## Table of shear modulus and elastic constant C44 for crystals that contain indium

Scope: 15 crystals that contain indium. Quantities: shear modulus and elastic constant C44. Method: PBE, run in the unnamed plane-wave code.

```
crystal             shear modulus (GPa)  C44 (GPa)
Sc2InN3 (I4/mmm)                    122        134
AlInCu2O4 (P-3m1)                    47         26
InBAsP (P-4m2)                       40         44
InCuSe2 (P6_3/mmc)                   10          3
GaInS3 (R-3)                         25         18
Ga2InAs2N (P3m1)                     16         29
Al3GaIn2N6 (P3m1)                    84         69
InBO3 (R-3c)                         68         61
TaInO3 (R32)                         23         25
AlInAs2 (P-4m2)                      32         41
GaInO3 (R3m)                         71         79
InN (zinc blende)                    52         77
InRuSn4 (I4/mcm)                     21         11
Sc2Al3InN6 (P3m1)                    63         51
GaIn4Sb5 (I-4m2)                     20         26
```

Of all entries, Sc2InN3 has the highest shear modulus (122 GPa). The lowest belongs to InCuSe2 (10 GPa). The elastic constant C44 and the shear modulus tend to rise together. Where the elastic constant C44 is higher, the shear modulus is mostly higher. The tendency does not hold for Ga2InAs2N and GaInS3. Although Ga2InAs2N has the higher elastic constant C44, 29 GPa against 18 GPa, its shear modulus of 16 GPa is lower than the 25 GPa of GaInS3. Another deviation occurs between AlInAs2 and AlInCu2O4. The elastic constant C44 is higher for AlInAs2 (41 GPa) than for AlInCu2O4 (26 GPa), whereas the shear modulus is lower for AlInAs2 (32 GPa) than for AlInCu2O4 (47 GPa). Mean shear modulus: 67 GPa for the 5 crystals that contain nitrogen, 36 GPa for the rest.